# Computed elastic constant C44 and Young's modulus for a set of crystals of space group P3m1 that contain sulfur

The table lists the elastic constant C44 and Young's modulus of 9 crystals of space group P3m1 that contain sulfur, calculated with Stillinger-Weber in LAMMPS.

```
crystal,C44 (GPa),Young's modulus (GPa)
Zn6Hg2SeS7,24,75.15
Zn5HgTeS5,19,38.24
Zn6Te2Se3S,28,91.03
Hg4TeSe2S,16,46.44
Cd4Se3S,31,83.62
Hg8Te2Se3S3,17,47.39
Cd4SeS3,36,95.19
Hg6Te2Se3S,16,44.94
Zn4Hg2SeS5,21,68.70
```

Crystals with a higher elastic constant C44 generally have a higher Young's modulus as well, though not without exception. Zn5HgTeS5 and Hg4TeSe2S run against this trend. The elastic constant C44 of Zn5HgTeS5 is higher (19 GPa versus 16 GPa), while its Young's modulus is lower (38.24 GPa versus 46.44 GPa). Among the 6 crystals that contain mercury, the Young's modulus averages 53.48 GPa. Among the remaining crystals it averages 89.95 GPa.